The table lists the longitudinal speed of sound, Poisson's ratio, Debye temperature and volume per atom of 12 crystals of space group Cm, calculated with PET-OMat-S in UPET.

| crystal | longitudinal speed of sound (km/s) | Poisson's ratio | elastic Debye temperature (K) | volume per atom (Å³) |
|---|---|---|---|---|
| SiGe3Pb2 | 3.484 | 0.2810 | 207.9 | 29.284 |
| NiPt3W | 4.527 | 0.3312 | 310.3 | 14.660 |
| Al6PN5 | 9.513 | 0.2580 | 786.8 | 12.013 |
| W5Mo3N8 | 6.632 | 0.2583 | 576.7 | 10.242 |
| ZrNb3C2 | 6.039 | 0.3351 | 408.0 | 14.928 |
| Pb4Se5S3 | 2.738 | 0.2869 | 161.9 | 28.894 |
| In6SbAs5 | 3.794 | 0.2796 | 222.1 | 30.788 |
| Ga4In2As3P3 | 4.811 | 0.2514 | 317.5 | 24.052 |
| VW3Si7Ge | 6.705 | 0.1969 | 565.5 | 13.714 |
| Al3Ga3Bi2N4 | 4.845 | 0.2746 | 353.9 | 16.194 |
| TaNbP4 | 6.151 | 0.2370 | 470.9 | 16.206 |
| InB5P6 | 8.137 | 0.2156 | 672.7 | 13.793 |

As a tendency, volume per atom and Debye temperature move in opposite directions across these crystals. The tendency does not hold for TaNbP4 and NiPt3W. With 16.206 Å³ against 14.660 Å³, TaNbP4 leads in volume per atom, while its Debye temperature of 470.9 K is higher than the 310.3 K of NiPt3W.